Crystals of three elements: calculated elastic constant C33 and Fermi velocity

Here you find 11 crystals of three elements with their elastic constant C33 and Fermi velocity, each calculated with r2SCAN in the unnamed plane-wave code.

```
crystal  structure  C33 (GPa)  mean Fermi velocity (×10⁵ m/s)
TaVC2        P-3m1        675                            3.60
TaNbC         P3m1        491                            4.09
AlCuIr2       P3m1        439                            2.88
NbIrRu2     P4/mmm        429                            4.90
TiMoGe2       P4mm        359                            5.50
TiAl2Rh     P4/mmm        223                            4.04
TiAl2Ag      I-4m2        166                            4.12
CuPdSn2      P-3m1        164                           10.67
Ag2AuSn      P-6m2        131                           12.09
Pd2SiGe     P4/mmm        116                            7.30
Cd2AsH      P4/mmm        111                            8.15
```

- As the elastic constant C33 rises, the Fermi velocity tends to fall.
- NbIrRu2 and TiAl2Rh go against the tendency. The elastic constant C33 of NbIrRu2 is higher (429 GPa, compared with 223 GPa), and still its Fermi velocity is higher: 4.90 ×10⁵ m/s compared with 4.04 ×10⁵ m/s.
- The trend also fails for TiMoGe2 and TiAl2Ag. Here TiMoGe2 reaches a higher elastic constant C33 than TiAl2Ag does (359 GPa and 166 GPa), while the Fermi velocity of TiMoGe2 is higher than that of TiAl2Ag (5.50 ×10⁵ m/s and 4.12 ×10⁵ m/s).
- TaVC2 has the highest elastic constant C33 in the table, 675 GPa, and Cd2AsH has the lowest, 111 GPa.